This table holds the density of states near the Fermi level and shear modulus of 11 crystals with the cubic perovskite structure. All values were computed in GPAW at the PBEsol level.

| crystal | DOS within 0.2 eV of the Fermi level (states/eV per atom) | shear modulus (GPa) |
|---|---|---|
| SrCuH3 | 0.1 | 46.8 |
| CsHgCl3 | 0.1 | 12.2 |
| CsGaCl3 | 0.2 | 16.9 |
| BaGeO3 | 0.2 | 121.3 |
| AlInO3 | 0.3 | 88.7 |
| CsCdI3 | 0.3 | 10.5 |
| RbBiO3 | 0.4 | 74.1 |
| KTaSe3 | 0.4 | 34.6 |
| LaNbO3 | 0.5 | 41.7 |
| KCoF3 | 0.9 | 31.7 |
| TaAgO3 | 1.3 | 91.1 |

Knowing the density of states near the Fermi level of a crystal in this set says little about its shear modulus.